Films with (010) faces that contain tungsten, calculated density of states near the Fermi level and work function

For 10 films with (010) faces that contain tungsten, the density of states near the Fermi level and work function were calculated with r2SCAN using GPAW 26.7.0. The results are given below. Structural relaxation preceded these calculations and was carried out with PBE.

```
crystal       crystal structure                   film  DOS within 0.2 eV of the Fermi level (states/eV per atom)  work function (eV)
TaW(010)                   Cmmm                 11.5 Å                                                       0.78                4.87
CoWP(010)                  Pnma                  7.5 Å                                                       0.86                4.83
WMo(010)                   Cmmm                 18.0 Å                                                       0.59                4.74
NbW(010)                   Cmmm                 13.7 Å                                                       0.76                4.66
TaWMo2(010)                   –  9 Å, W at the surface                                                       0.70                4.62
W2MoSi6(010)               Fmmm                  7.9 Å                                                       0.47                4.58
TiGa6W(010)                C2/m                  9.5 Å                                                       0.54                4.48
W3SiGe5(010)               Fmm2                 21.2 Å                                                       0.44                4.36
WMoC(010)                Pna2_1                  9.1 Å                                                       0.55                4.27
WMoSi4(010)              P2_1/m                  6.8 Å                                                       0.59                4.25
```

Of the crystals listed, CoWP(010) has the highest density of states near the Fermi level (0.86 states/eV per atom) and W3SiGe5(010) the lowest density of states near the Fermi level (0.44 states/eV per atom). Where the work function is larger, the density of states near the Fermi level is usually higher as well. The tendency does not hold for W2MoSi6(010) and WMoSi4(010). Although W2MoSi6(010) has the larger work function, 4.58 eV compared with 4.25 eV, its density of states near the Fermi level of 0.47 states/eV per atom is lower than the 0.59 states/eV per atom of WMoSi4(010). For the 3 crystals that contain silicon, the mean density of states near the Fermi level is 0.50 states/eV per atom. For the remaining crystals it is 0.68 states/eV per atom.